We calculated the density of states near the Fermi level and defect formation energy of 10 point defects in crystals that contain molybdenum with PBE, using Quantum ESPRESSO, and collected the results in the table.

```
crystal    crystal structure                                                           defect  DOS within 0.4 eV of the Fermi level (states/eV per atom)  defect formation energy (eV)
LiInMo3O8               P3m1        O vacancy (next to 1 In, 1 Li and 2 Mo), cell of 25 atoms                                                      0.043                           4.6
WMoN2                   Cmce                                     Mo vacancy, cell of 31 atoms                                                      0.397                           0.5
WMoSi4                  Cmmm                              Si-on-Mo antisite, cell of 36 atoms                                                      0.241                           5.2
W2MoSi6                 Fmmm        Si vacancy (next to 3 Mo, 5 Si and 2 W), cell of 26 atoms                                                      0.348                           2.7
MoN                   P6_3mc                                 C interstitial, cell of 33 atoms                                                      0.419                           3.6
MoP                  WC type                                     Mo vacancy, cell of 35 atoms                                                      0.416                           0.8
WMo7N8                    Cm                       Mo vacancy (site 4 of 5), cell of 31 atoms                                                      0.431                           0.8
Nb3Mo5N8                Pmm2                       Mo vacancy (site 4 of 4), cell of 31 atoms                                                      0.395                           2.0
CrWMo2N4               P-3m1                              Mo-on-Cr antisite, cell of 32 atoms                                                      0.480                           0.4
Al5CuWMo              P4/mmm  Al vacancy (next to 6 Al, 2 Cu, 2 Mo and 2 W), cell of 31 atoms                                                      0.358                           2.9
```

The Mo-on-Cr antisite in CrWMo2N4 has the highest density of states near the Fermi level, 0.480 states/eV per atom, and the O vacancy in LiInMo3O8 the lowest, 0.043 states/eV per atom. There is a clear tendency in the table. Crystals whose defect formation energy is higher usually have a density of states near the Fermi level that is lower. The Mo vacancy in Nb3Mo5N8 and the C interstitial in MoN break the rule: the C interstitial in MoN has a higher defect formation energy (3.6 eV against 2.0 eV) and still a higher density of states near the Fermi level (0.419 states/eV per atom against 0.395 states/eV per atom). The 5 crystals that contain nitrogen have a mean density of states near the Fermi level of 0.424 states/eV per atom, the others one of 0.281 states/eV per atom. The defects are neutral, and their energies are for atoms exchanged with the pure elements.